We report here the maximum shift of a host atom and maximum gap near the Fermi level of 9 hydrogen interstitials in crystals that contain arsenic. Each value comes from a PBE calculation run in GPAW.

```
crystal      crystal structure                            defect  max. shift of a host atom (Å)  max. gap near the Fermi level (eV)
LiBeAs                  P4/nmm  H interstitial, cell of 49 atoms                           0.27                               1.023
Al4As3P                   Amm2  H interstitial, cell of 33 atoms                           0.49                               1.241
Al6AsP5                   Pmm2  H interstitial, cell of 25 atoms                           0.93                               0.933
AlAs                  wurtzite  H interstitial, cell of 37 atoms                           0.52                               1.548
Al3Ga3SbAs5                 Cm  H interstitial, cell of 25 atoms                           0.46                               0.519
Ga3AlAs4                  Amm2  H interstitial, cell of 33 atoms                           0.49                               0.476
ScAlGa4As6                  Cm  H interstitial, cell of 37 atoms                           0.36                               0.520
Al5GaAs6                    Cm  H interstitial, cell of 37 atoms                           0.51                               1.023
Cs3SbAsI9                 P3m1  H interstitial, cell of 29 atoms                           0.93                               0.792
```

For these crystals, knowing the maximum gap near the Fermi level says little about the maximum shift of a host atom.